Lead-doped crystals that contain arsenic: distance to the site's neighbours and change in volume per atom

For 10 lead-doped crystals that contain arsenic we calculated the distance to the site's neighbours and change in volume per atom with PBEsol, using the unnamed plane-wave code. The results are collected in the table below.

```
crystal      crystal structure                                                                 defect  mean distance to neighbours (Å)  change in volume (%)
Al3InAs3P                   Pm                                             Pb-doped, cell of 32 atoms                            2.740                  2.45
Ga2InAs3                    Cm  Pb-doped, +0.8% biaxial strain in the (10-10) plane, cell of 24 atoms                            2.723                  2.31
Al8SbAs7                    C2                                             Pb-doped, cell of 32 atoms                            2.799                  2.30
GaAs                  wurtzite                                             Pb-doped, cell of 48 atoms                            2.715                  2.14
Al4Ga3AsP6                 R3m                                             Pb-doped, cell of 42 atoms                            2.664                  1.99
TaAs                    I4_1md                                             Pb-doped, cell of 36 atoms                            2.737                  1.39
Al5GaAs3P3                P3m1                                             Pb-doped, cell of 48 atoms                            2.646                  1.21
Ga3In3As5P                  R3                                             Pb-doped, cell of 48 atoms                            2.701                  0.88
Ga2In5As5P2                R3m                                             Pb-doped, cell of 56 atoms                            2.683                  0.77
InAs                 rock salt                                             Pb-doped, cell of 32 atoms                            2.928                  0.72
```

At 2.928 Å, the distance to the site's neighbours of Pb-doped InAs is the largest in the set. The smallest value, 2.646 Å, belongs to Pb-doped Al5GaAs3P3. No clear relationship between the distance to the site's neighbours and the change in volume per atom is apparent in this table.